# Defect formation energy and outward shift of the neighbours in a set of point defects in crystals that contain germanium

Using MACE-MPA-0 in MACE, the defect formation energy and outward shift of the neighbours were calculated for 11 point defects in crystals that contain germanium, and these values make up the table below.

```
crystal,crystal structure,defect,defect formation energy (eV),mean outward shift of neighbours (Å)
SiGeO4,Cmmm,"Ge-on-Si antisite, −1.5% biaxial strain in the (001) plane, cell of 24 atoms",3.24,0.07
SiGe3Sn2,P3m1,"Sn-on-Si antisite (next to 4 Sn), cell of 36 atoms",0.05,0.18
RhGe,P2_13,"Ge-on-Rh antisite, cell of 32 atoms",3.80,0.06
CaBe2Ge2,P4/nmm,"Ge-on-Be antisite (5-fold site), cell of 30 atoms",1.04,0.18
Si3Ge2C5,R3m,"C vacancy (site 2 of 5), cell of 39 atoms",2.10,-0.04
MgZnGe2O6,R3,"O vacancy (4-fold site), cell of 39 atoms",4.80,0.07
Ge2SnN4,Imma,"N vacancy (next to 3 Ge and 1 Sn), cell of 27 atoms",1.32,-0.01
SiGe5,R3,"Si-on-Ge antisite (site 5 of 6), cell of 24 atoms",0.05,-0.05
SiGe,Cm,"Ge vacancy (site 3 of 5), cell of 29 atoms",2.54,-0.26
Ga2CdGeN4,I-4,"Ga-on-Ge antisite, cell of 32 atoms",0.09,0.07
NbMoGe4,Pmc2_1,"Nb vacancy, cell of 23 atoms",2.54,-0.05
```

The defect formation energy does not follow the outward shift of the neighbours in any obvious pattern across this set of crystals.